For 8 crystals of space group R32 that contain oxygen, maximum atomic spin moment and band gap were computed at the SCAN level using VASP and are summarized in the table. Structural relaxation was performed with PBE before the property calculations. Unlike the other columns, the mean atomic mass follows from the chemical formula rather than from calculation. The synthesisability of these crystals is outside the scope of such calculations. Some have not been prepared and are known only theoretically.

| crystal | mean atomic mass (u) | max. spin moment of an atom (μB) | band gap (eV) |
|---|---|---|---|
| LiFeC2O6 | 18.28 | 4.16 | 1.224 |
| LiMnC2O6 | 18.19 | 4.00 | 0.000 |
| LiVC2O6 | 17.79 | 1.86 | 0.000 |
| YSc2TiO6 | 32.27 | 0.83 | 0.913 |
| LuSc2TiO6 | 40.87 | 0.83 | 0.931 |
| Sc2TiAlO6 | 26.08 | 0.78 | 1.118 |
| Sc2TiBiO6 | 44.28 | 0.42 | 0.000 |
| CaHfRu2O6 | 51.67 | 0.00 | 0.000 |

- LiFeC2O6 has the largest maximum atomic spin moment in the table (4.16 μB), and CaHfRu2O6 has the smallest maximum atomic spin moment (0.00 μB).
- In most cases the mean atomic mass is lower where the maximum atomic spin moment is larger.
- For LiFeC2O6 and LiVC2O6 the trend does not hold: LiFeC2O6 has the larger maximum atomic spin moment (4.16 μB, 1.86 μB for LiVC2O6), and its mean atomic mass of 18.28 u is higher than the 17.79 u of LiVC2O6.
- The 3 crystals that contain carbon have a mean maximum atomic spin moment of 3.34 μB, against 0.57 μB for the remainder.